### Crystals that contain mercury: minimum direct gaps

Using r2SCAN as implemented in VASP 6.6.1, the minimum direct gaps of 13 crystals that contain mercury were calculated. The results are shown below. The calculations start from structures that had been relaxed beforehand with PBE. Unlike the other columns, the mean atomic mass comes from the formula alone and not from the calculations.

```
crystal,structure,minimum direct gap (eV),mean atomic mass (u)
Hg2PbSeS2,P3m1,0.47,125.25
Cd3HgTe4,Pm,0.60,131.03
MgHgTeSe,Pmm2,0.73,107.87
Cs2HgO2,I4/mmm,2.51,99.68
Mg2BeHg2Te5,R3m,0.56,109.68
Zn3HgSe2S2,Pmm2,1.00,77.35
ZnHgPb6S8,P2/m,1.30,110.35
Mg2ZnHgTe4,R3m,0.97,103.12
InHgAsS3,Cc,1.11,81.09
Na2HgO2,I4/mmm,2.23,55.71
HgZnTe2,P3m1,0.26,130.29
KScHg2F8,Cm,2.94,53.10
BeCd2Hg2Te5,R3m,0.30,127.30
```

In general, the minimum direct gap tends to be smaller where the mean atomic mass is higher, though not in every case. Not every pair follows the pattern. For ZnHgPb6S8 and Mg2ZnHgTe4, the mean atomic masses are 110.35 u and 103.12 u, so ZnHgPb6S8 has the higher mean atomic mass, yet the minimum direct gaps are 1.30 eV and 0.97 eV, and the minimum direct gap of ZnHgPb6S8 is the larger one. Likewise, Cd3HgTe4 has a higher mean atomic mass than Hg2PbSeS2 (131.03 u and 125.25 u), and yet the minimum direct gap of Cd3HgTe4, 0.60 eV, is larger than that of Hg2PbSeS2, 0.47 eV. For the 6 crystals in the table that contain tellurium, the mean minimum direct gap comes to 0.57 eV. The remaining crystals have a mean of 1.65 eV.